This brief covers 7 point defects in crystals that contain gold. For each, it gives substitution energy and density of states near the Fermi level. The values come from PBEsol calculations run in Quantum ESPRESSO 7.5.

| crystal | crystal structure | defect | substitution energy (eV) | DOS within 0.4 eV of the Fermi level (states/eV per atom) |
|---|---|---|---|---|
| Au | hcp | In-doped, cell of 36 atoms | −0.88 | 0.30 |
| Ag5Au | P-3m1 | Cd-doped, cell of 24 atoms | −0.35 | 0.26 |
| Cs4Au7Sn2 | R-3m | Bi-doped, cell of 26 atoms | 0.44 | 0.30 |
| CuAu2Sn3 | P-3m1 | As-doped, cell of 36 atoms | 0.58 | 0.34 |
| CuAu3 | P4/mmm | Fe-doped, cell of 32 atoms | 0.65 | 0.37 |
| LaInAu | P-62m | Cu-doped, cell of 27 atoms | 0.96 | 0.56 |
| Ti3Au | Pm-3n | Cu-doped, cell of 32 atoms | 1.37 | 1.11 |

The trend is positive. A higher density of states near the Fermi level usually comes with a higher substitution energy. In-doped Au and Cd-doped Ag5Au form an exception. In-doped Au has a higher density of states near the Fermi level (0.30 states/eV per atom against 0.26 states/eV per atom). Its substitution energy is lower all the same (−0.88 eV against −0.35 eV). The highest substitution energy belongs to Cu-doped Ti3Au, at 1.37 eV. The lowest belongs to In-doped Au, at −0.88 eV.

All defects are in the neutral state. Energies are given for exchange of atoms with the pure elements.